The table lists the maximum atomic spin moment, gap between filled and empty levels and change in volume per atom of 8 point defects in crystals that contain selenium, which we calculate with r2SCAN+rVV10 in the unnamed code.

```
crystal     crystal structure                      defect  max. spin moment of an atom (μB)  gap between filled and empty levels (eV)  change in volume (%)
MgMnCr4Se8              F-43m  Ti-doped, cell of 28 atoms                              4.36                                     0.106                 0.797
GaCuSe2                 I-42d  Fe-doped, cell of 32 atoms                              3.61                                     0.210                -0.226
Cu2ZnSnSe4              I-42m  Nb-doped, cell of 40 atoms                              0.73                                     0.051                -0.602
CdSe                 wurtzite  Mn-doped, cell of 36 atoms                              4.44                                     0.997                -0.728
WMo2Te4Se2              P-6m2  As-doped, cell of 36 atoms                              0.17                                     0.000                -0.829
InSe                      R3m  Pt-doped, cell of 28 atoms                              0.36                                     0.000                -1.099
Sb2Te2Se                 R-3m                    12.5% Ti                              0.84                                     0.073                -1.165
HfSe2               CdI2 type  Mn-doped, cell of 27 atoms                              3.39                                     0.227                -1.234
```

The table shows a tendency for the maximum atomic spin moment to increase with the gap between filled and empty levels. A comparison of Mn-doped HfSe2 and Ti-doped MgMnCr4Se8 runs against this tendency. Mn-doped HfSe2 has the larger gap between filled and empty levels of the two (0.227 eV against 0.106 eV), while its maximum atomic spin moment (3.39 μB) is smaller than that of Ti-doped MgMnCr4Se8 (4.36 μB).